Here we compare 16 point defects in crystals that contain nitrogen. For each one the table gives the distance to the site's neighbours and change in volume per atom. The values come from PET-MAD-S 1.6 calculations in UPET.

| crystal | crystal structure | defect | mean distance to neighbours (Å) | change in volume (%) |
|---|---|---|---|---|
| Nb5MoN6 | P-6m2 | 20% Bi | 2.818 | 13.456 |
| Ca2N | R-3m | 8.33% C | 2.474 | 2.090 |
| ScN | I4/mmm | 6.25% Sr, +1.6% biaxial strain in the (001) plane | 2.417 | 1.665 |
| ZrHfN2 | P-6m2 | 16.7% C | 2.267 | 1.348 |
| Ta2Nb3N5 | Amm2 | 20% C | 2.228 | 1.132 |
| Zr2HfN3 | P-3m1 | 8.33% C | 2.263 | 0.772 |
| Ga3AsPN | P3m1 | Si-doped, cell of 24 atoms | 2.322 | 0.607 |
| TiN | rock salt | C-doped, cell of 32 atoms | 2.095 | 0.531 |
| TaMoCN | P3m1 | 25% O | 2.285 | 0.529 |
| Ta2W3N5 | P-6m2 | Nb-doped, cell of 40 atoms | 2.242 | 0.365 |
| CrMoCN | P-6m2 | O-doped, cell of 32 atoms | 2.162 | -0.093 |
| AlN | P6_3/mmc | Si-doped, cell of 32 atoms | 1.888 | -0.245 |
| HfMoN2 | P-6m2 | Nb-doped, cell of 36 atoms | 2.265 | -0.440 |
| Zr2HfTiN4 | P2/m | 12.5% W, +1.2% biaxial strain in the (001) plane | 2.277 | -0.642 |
| ZrTiN2 | P-6m2 | Nb-doped, cell of 36 atoms | 2.220 | -0.708 |
| Al3InAsN3 | P3m1 | Zn-doped, +3% biaxial strain in the (0001) plane, cell of 32 atoms | 2.079 | -1.115 |

As a rule, a larger change in volume per atom comes with a larger distance to the site's neighbours. The rule is a tendency, not a law. An exception is C-doped TiN against Zr2HfTiN4 with 12.5% W. Its change in volume per atom is larger (0.531 % against -0.642 %), yet its distance to the site's neighbours is smaller (2.095 Å against 2.277 Å).